### Results for crystals of the CsCl type that contain tungsten: lattice parameter a, maximum zone-centre phonon frequency without LO shift and formation energy

Calculated quantities: lattice parameter a, maximum zone-centre phonon frequency without LO shift and formation energy. Set: 8 crystals of the CsCl type that contain tungsten. Method: PBEsol. Program: GPAW 26.7.0.

```
crystal   a (Å)  max. phonon at Γ, no LO shift (cm⁻¹)  formation energy (eV/atom)
HfW      3.3000                                 160.9                        0.20
NbW      3.2048                                 236.1                       −0.05
AuW      3.2014                                 103.4                        0.77
AgW      3.1752                                 159.1                        1.13
TiW      3.1416                                 246.4                        0.09
WMo      3.1414                                 189.3                       −0.01
CuW      3.0030                                 205.4                        0.61
CoW      2.9678                                 135.1                        0.30
```

Crystals with a higher formation energy mostly have a lower maximum zone-centre phonon frequency without LO shift. CuW and HfW deviate from this tendency. CuW has the higher formation energy of the two (0.61 eV/atom against 0.20 eV/atom), yet its maximum zone-centre phonon frequency without LO shift is higher than that of HfW (205.4 cm⁻¹ against 160.9 cm⁻¹). In the series CuW 0.61 eV/atom, AgW 1.13 eV/atom, AuW 0.77 eV/atom, one element is replaced by the next one down its group at each step. The formation energy does not change monotonically along it. Formation energy ranges from −0.05 eV/atom for NbW to 1.13 eV/atom for AgW.